A table of minimum direct gaps for crystals of space group P-3m1

Here are the minimum direct gaps I calculated for 7 crystals of space group P-3m1, using PBE as implemented in Quantum ESPRESSO 7.5. I should add that the structures used here had already been relaxed with PBEsol. Unlike the other columns, the mean atomic mass was not calculated but simply taken from the formula.

| crystal | minimum direct gap (eV) | mean atomic mass (u) |
|---|---|---|
| SrCd2As2 | 0.27 | 92 |
| BaCd2As2 | 0.31 | 102 |
| CaCd2As2 | 0.36 | 83 |
| CaCd2P2 | 0.95 | 65 |
| LiCuB2C2 | 1.05 | 19 |
| YAl2N3 | 1.43 | 31 |
| Li2SnN2 | 2.30 | 32 |

The mean atomic mass and the minimum direct gap broadly run against each other here, so that a higher mean atomic mass usually comes with a smaller minimum direct gap. Not every pair fits, though. Li2SnN2 has a mean atomic mass of 32 u and LiCuB2C2 one of 19 u, so Li2SnN2 is the one with the higher mean atomic mass, and still its minimum direct gap of 2.30 eV is larger than the 1.05 eV of LiCuB2C2. No crystal in the table has a minimum direct gap above that of Li2SnN2, which is 2.30 eV, or below that of SrCd2As2, which is 0.27 eV.